The table lists lattice parameter a and density for 13 crystals with the rutile structure, calculated with SevenNet-0 in SevenNet 0.13.0. Mean atomic mass is not a calculated result. It follows from the formula.

```
crystal   a (Å)  mean atomic mass (u)  density (g/cm³)
SiS2     5.7984                    31              2.8
MgF2     4.6845                    21              3.1
MnF2     4.9680                    31              3.7
FeF2     4.8037                    31              4.1
PbCl2    6.8350                    93              4.4
NiF2     4.7218                    32              4.7
ZnF2     4.7987                    34              4.7
Ti2N     4.9609                    37              4.9
MnO2     4.4489                    29              4.9
PbBr2    7.2363                   122              5.1
PbI2     7.7993                   154              5.3
PdF2     4.9588                    48              5.6
Zr2N     5.4648                    65              6.6
```

Mean atomic mass tends to be higher where lattice parameter a is larger. SiS2 and PdF2 go against this: SiS2 has the larger lattice parameter a (5.7984 Å against 4.9588 Å) but the lower mean atomic mass (31 u against 48 u). MnF2 and ZnF2 give another counterexample. The lattice parameter a of MnF2, 4.9680 Å, is larger than the 4.7987 Å of ZnF2, while the mean atomic mass of MnF2, 31 u, is lower than the 34 u of ZnF2. In the series PbCl2 6.8350 Å, PbBr2 7.2363 Å, PbI2 7.7993 Å, one element moves down its group and lattice parameter a increases at every step. The largest lattice parameter a belongs to PbI2 (7.7993 Å), the smallest lattice parameter a to MnO2 (4.4489 Å). The 3 crystals that contain lead have a mean lattice parameter a of 7.2902 Å, the rest 4.9608 Å.